# Table of maximum gap near the Fermi level and maximum atomic spin moment for point defects in crystals that contain aluminium

Listed below are 11 point defects in crystals that contain aluminium together with their maximum gap near the Fermi level and maximum atomic spin moment. All values were calculated with PBEsol using Quantum ESPRESSO. The calculations were done on structures that had previously been relaxed with PBE.

| crystal | crystal structure | defect | max. gap near the Fermi level (eV) | max. spin moment of an atom (μB) |
|---|---|---|---|---|
| Al2AsP | P-4m2 | As vacancy, cell of 31 atoms | 0.4 | 0.043 |
| ScTa2AlO8 | Imm2 | P-doped, cell of 36 atoms | 0.8 | 0.300 |
| AlGaS3 | C2/m | Ga vacancy, cell of 29 atoms | 0.9 | 0.250 |
| AlGa3O6 | R3 | 16.7% N | 1.5 | 0.573 |
| AlN | wurtzite | Si-doped, cell of 36 atoms | 1.6 | 0.197 |
| AlGaO3 | Cm | 16.7% N | 1.9 | 0.584 |
| Sr4TaAlO8 | C2/m | 12.5% N | 2.3 | 0.560 |
| Ba2TaAlO6 | P4/mmm | Ta vacancy, cell of 39 atoms | 2.7 | 0.467 |
| AlBO3 | R-3c | Ge-doped, cell of 40 atoms | 3.2 | 0.140 |
| Al2O3 | C2/m | Zr-doped, cell of 30 atoms | 3.6 | 0.257 |
| LaYAl2O6 | R32 | Al vacancy, cell of 39 atoms | 4.5 | 0.363 |

For the Al vacancy in LaYAl2O6, a maximum gap near the Fermi level of 4.5 eV is calculated, which is the largest in the table. The smallest maximum gap near the Fermi level is that of the As vacancy in Al2AsP, 0.4 eV. When the maximum gap near the Fermi level and the maximum atomic spin moment are compared across the table, no consistent relation is found. Averaged over the 8 crystals that contain oxygen, the maximum gap near the Fermi level is 2.6 eV. For the remaining crystals, the average is 1.0 eV.